### Table of Poisson's ratio, mean nearest-neighbour distance and longitudinal speed of sound for crystals of space group P6_3/mmc that contain carbon

For 13 crystals of space group P6_3/mmc that contain carbon I ran MACE-MPA-0 calculations in MACE 0.3.16. The table shows the resulting Poisson's ratio, mean nearest-neighbour distance and longitudinal speed of sound.

```
crystal,Poisson's ratio,mean nearest-neighbour distance (Å),longitudinal speed of sound (km/s)
Hf2RuC,0.31,2.3994,4.52
Ti3AlC2,0.20,2.2320,8.11
Zr2SeC,0.25,2.4615,6.27
Hf4Al3C6,0.23,2.1584,6.93
Ta3VC2,0.36,2.3074,5.34
C,0.12,1.5499,16.88
Hf2AlC,0.23,2.4470,5.25
HfTa3C2,0.39,2.3436,4.76
NbMnC2,0.33,2.0961,7.87
Ti2Al3C4,0.26,2.0427,10.11
Nb2RuC,0.36,2.3414,5.97
W2GeC,0.34,2.2673,4.82
Ta3RuC2,0.29,2.2845,5.42
```

I get the largest mean nearest-neighbour distance for Zr2SeC, 2.4615 Å, and the smallest mean nearest-neighbour distance for C, 1.5499 Å. As a rough trend, the entries with a higher longitudinal speed of sound have a smaller mean nearest-neighbour distance. One case that doesn't fit is Zr2SeC compared with W2GeC. The longitudinal speed of sound of Zr2SeC is 6.27 km/s and that of W2GeC is 4.82 km/s, but the mean nearest-neighbour distance of Zr2SeC (2.4615 Å) is larger than the 2.2673 Å of W2GeC.